The band gaps given here for 9 crystals that contain oxygen are computed values. They come from SCAN calculations carried out with VASP 6.6.1. The geometries used here come from an earlier relaxation with PBEsol. Unlike the other columns, the mean atomic mass is not computed. It is fixed by the composition.

```json
[
  {"crystal": "Cu2O", "structure": "Pn-3m", "mean atomic mass (u)": 48, "band gap (eV)": 0.80},
  {"crystal": "ZrTaO4", "structure": "I4_1md", "mean atomic mass (u)": 56, "band gap (eV)": 0.00},
  {"crystal": "WO2", "structure": "rutile", "mean atomic mass (u)": 72, "band gap (eV)": 0.00},
  {"crystal": "CuRhO2", "structure": "R-3m", "mean atomic mass (u)": 50, "band gap (eV)": 1.17},
  {"crystal": "Gd2CuO4", "structure": "I4/mmm", "mean atomic mass (u)": 63, "band gap (eV)": 0.00},
  {"crystal": "ZrHfPb2O6", "structure": "Pmm2", "mean atomic mass (u)": 78, "band gap (eV)": 2.50},
  {"crystal": "Ba2SrNb3O9", "structure": "Cmmm", "mean atomic mass (u)": 52, "band gap (eV)": 0.00},
  {"crystal": "TeO2", "structure": "P2_12_12_1", "mean atomic mass (u)": 53, "band gap (eV)": 3.21},
  {"crystal": "K3Ta2NbO9", "structure": "P4/mmm", "mean atomic mass (u)": 48, "band gap (eV)": 2.00}
]
```

No clear trend links the band gap to the mean atomic mass here.